This section reports the density of states at the Fermi level and net spin moment per atom of 6 crystals of space group P4/mmm. The values were calculated with VASP, using PBEsol. The geometries were taken from an earlier relaxation with PBE.

| crystal | DOS at the Fermi level (states/eV per atom) | net moment per atom (μB) |
|---|---|---|
| Sr2ZrVO6 | 0.266 | 0.1 |
| RbYV2O6 | 0.337 | 0.2 |
| ZrRuPb2O6 | 0.344 | 0.2 |
| AlGaFe2 | 1.140 | 0.4 |
| RbYCr2O6 | 0.367 | 0.4 |
| BaCaMn2O6 | 0.255 | 0.6 |

No clear relation between net spin moment per atom and density of states at the Fermi level is apparent in this table. The smallest net spin moment per atom was calculated for Sr2ZrVO6, 0.1 μB, whereas BaCaMn2O6 reaches the largest net spin moment per atom in the set, 0.6 μB.